**Density of states near the Fermi level and net spin moment per atom of crystals of four elements**

This table summarises the density of states near the Fermi level and net spin moment per atom of 10 crystals of four elements. The values are not measured but were calculated with SCAN in VASP. These calculations start from structures that had already been relaxed with PBEsol. Of the quantities listed, only the mean atomic mass is independent of the calculations, since it is fixed by the formula.

\begin{tabular}{lrrrr}
\hline
crystal & structure & DOS within 0.2 eV of the Fermi level (states/eV per atom) & mean atomic mass (u) & net moment per atom (μB) \\
\hline
SrCoNO2 & P4/mmm & 0.4 & 39 & 0.1 \\
BaSrRu2O6 & P4/mmm & 1.0 & 52 & 0.0 \\
NbCrMo2N4 & P2/m & 0.5 & 49 & 0.0 \\
Sr2CuSbO6 & Fm-3m & 0.2 & 46 & 0.2 \\
HfRuPb2O6 & I4/m & 0.3 & 79 & 0.2 \\
BaNbFe2O6 & R3 & 0.7 & 44 & 0.0 \\
Mn3In2Re3C2 & P-4m2 & 0.7 & 98 & 0.9 \\
HfTiCrN3 & P3m1 & 0.3 & 53 & 0.3 \\
Fe2CoNi2Pt3 & Pmm2 & 0.4 & 109 & 1.4 \\
SrMnPbBi & I4/mmm & 0.7 & 140 & 1.1 \\
\hline
\end{tabular}

The mean net spin moment per atom is 0.1 μB among the 5 crystals that contain oxygen and 0.7 μB among those that do not. The net spin moment per atom and the mean atomic mass rise together in most cases, though not in every pair of crystals. SrCoNO2 departs from this trend. Its net spin moment per atom is larger than that of BaSrRu2O6 (0.1 μB against 0.0 μB), yet its mean atomic mass is lower (39 u against 52 u).